**Computed elastic constant C13, shear modulus and entropy at 298 K of crystals that contain gold**

We calculated the elastic constant C13, shear modulus and entropy at 298 K of 11 crystals that contain gold with PET-OMAD-S, using UPET, and collected the results in the table below.

| crystal | C13 (GPa) | shear modulus (GPa) | entropy at 298 K (J/(K·mol of atoms)) |
|---|---|---|---|
| LuAu2 (I4/mmm) | 80.5 | 42 | 48.90 |
| HfAu (P4/nmm) | 107.0 | 65 | 42.70 |
| AuSn (NiAs type) | 63.2 | 26 | 47.91 |
| ZnNiAu2 (P4/mmm) | 139.1 | 50 | 40.44 |
| AuPdSn (I4/mmm) | 97.5 | 30 | 45.23 |
| InAu2 (I4/mmm) | 100.5 | 10 | 51.86 |
| AgAu (P4/mmm) | 114.3 | 38 | 44.18 |
| TiAu (P4/nmm) | 113.5 | 69 | 34.72 |
| LaAuSb2 (P4/nmm) | 48.8 | 30 | 49.43 |
| HfAu2 (I4/mmm) | 125.7 | 36 | 44.69 |
| CuAu (P4/mmm) | 140.9 | 41 | 40.69 |

The extremes of the elastic constant C13 were 140.9 GPa for CuAu and 48.8 GPa for LaAuSb2. In general, a higher entropy at 298 K went together with a lower elastic constant C13, although not in every case. Against this tendency, the entropy at 298 K of InAu2 (51.86 J/(K·mol of atoms)) exceeded that of AuSn (47.91 J/(K·mol of atoms)), while the elastic constant C13 of InAu2, at 100.5 GPa, was higher than that of AuSn, at 63.2 GPa.